Calculated lattice parameter a and density of states near the Fermi level for crystals of the Cu3Au type

For 9 crystals of the Cu3Au type, the lattice parameter a and density of states near the Fermi level were computed at the optB88-vdW level with SIESTA. The values are given in the table. Values of the mean atomic mass were taken from the formula of each crystal rather than from the calculations.

<table>
<tr><th>crystal</th><th>a (Å)</th><th>mean atomic mass (u)</th><th>DOS within 0.2 eV of the Fermi level (states/eV per atom)</th></tr>
<tr><td>Ag3Bi</td><td>4.393</td><td>133.15</td><td>0.3</td></tr>
<tr><td>ZrHg3</td><td>4.365</td><td>173.25</td><td>0.8</td></tr>
<tr><td>ZrAl3</td><td>4.134</td><td>43.04</td><td>0.5</td></tr>
<tr><td>Al3Ag</td><td>4.110</td><td>47.20</td><td>0.3</td></tr>
<tr><td>HfIr3</td><td>3.970</td><td>188.79</td><td>0.7</td></tr>
<tr><td>NiW3</td><td>3.900</td><td>152.55</td><td>0.8</td></tr>
<tr><td>NiPt3</td><td>3.886</td><td>160.98</td><td>1.7</td></tr>
<tr><td>TaCo3</td><td>3.629</td><td>89.44</td><td>1.0</td></tr>
<tr><td>FeCo3</td><td>3.535</td><td>58.16</td><td>1.1</td></tr>
</table>

A higher density of states near the Fermi level was, as a rule, accompanied by a smaller lattice parameter a. Against this tendency, the density of states near the Fermi level of ZrHg3 (0.8 states/eV per atom) exceeded that of Al3Ag (0.3 states/eV per atom), while the lattice parameter a of ZrHg3, at 4.365 Å, was larger than that of Al3Ag, at 4.110 Å.